# Calculated mean nearest-neighbour distance, density and formation energy for crystals that contain cadmium

The table lists mean nearest-neighbour distance, density and formation energy for 16 crystals that contain cadmium, calculated with r2SCAN in VASP 6.6.1.

```
crystal             mean nearest-neighbour distance (Å)  density (g/cm³)  formation energy (eV/atom)
VCdO3 (Cmcm)                                       1.87             4.31                     −2.1203
CdAl2O4 (spinel)                                   1.96             5.19                     −2.7359
GaInCdO4 (R3m)                                     2.04             6.67                     −1.7426
Zn2CdS3 (Imm2)                                     2.36             4.40                     −0.9109
BeCdPb2As4 (I-42m)                                 2.43             6.55                     −0.0871
ZnCd2HgS4 (Pm)                                     2.44             5.35                     −0.6700
Mn2Cd4Se3S3 (P3m1)                                 2.53             4.74                     −0.8356
ZnCd3Se4 (Pm)                                      2.56             5.47                     −0.7616
MgCd4HgSe4S2 (Cm)                                  2.57             5.33                     −0.7888
Cd2SeS (P6_3mc)                                    2.58             5.14                     −0.7674
ZnCd2HgSe4 (P3m1)                                  2.59             6.09                     −0.6215
MgCdTeSe (Pmm2)                                    2.67             4.62                     −0.9420
ZnCdHg3Te4Se (Cm)                                  2.70             6.95                     −0.3561
Cd3Se2S (Immm)                                     2.78             6.59                     −0.6626
CdSnPb2S4 (P4/mmm)                                 2.91             6.53                     −0.5671
Cd2AsI (P-6m2)                                     2.92             6.45                     −0.2683
```

BeCdPb2As4 has the highest formation energy in the table, −0.0871 eV/atom. The lowest formation energy, −2.7359 eV/atom, belongs to CdAl2O4. Crystals with a higher formation energy mostly have a larger mean nearest-neighbour distance. One exception is BeCdPb2As4 compared with MgCdTeSe: its formation energy is higher (−0.0871 eV/atom against −0.9420 eV/atom), but its mean nearest-neighbour distance is smaller (2.43 Å against 2.67 Å). The 3 crystals that contain oxygen have a mean formation energy of −2.1996 eV/atom, the others one of −0.6338 eV/atom.